Young's modulus, elastic constant C11 and formation energy for crystals that contain lanthanum

The table lists Young's modulus, elastic constant C11 and formation energy for 9 crystals that contain lanthanum, calculated with LDA in CP2K.

```
crystal    structure  Young's modulus (GPa)  C11 (GPa)  formation energy (eV/atom)
LaB6           Pm-3m                 332.95     500.21                       -0.54
LaAl2    cubic Laves                 120.58     149.57                       -0.51
LaBi       rock salt                  80.35     146.63                       -1.13
LaYS3           P3m1                  55.96     110.56                       -2.23
LaCdHg2      Heusler                  57.07      97.81                       -0.56
LaPb3     Cu3Au type                  65.43      80.56                       -0.55
La3Sn     Cu3Au type                  67.38      75.25                       -0.51
LaYGeI2          R3m                  40.63      69.57                       -1.50
CsLaTe2         R-3m                  42.93      53.13                       -1.51
```

The formation energy barely separates LaB6 from LaPb3 (-0.54 eV/atom, -0.55 eV/atom). The Young's modulus does: 332.95 GPa for LaB6, 65.43 GPa for LaPb3. Where the formation energy is higher, the Young's modulus is usually higher too. The trend fails for LaPb3 against LaBi. Formation energy: -0.55 eV/atom and -1.13 eV/atom. Young's modulus: 65.43 GPa and 80.35 GPa. So LaPb3 has the higher formation energy, yet its Young's modulus is lower.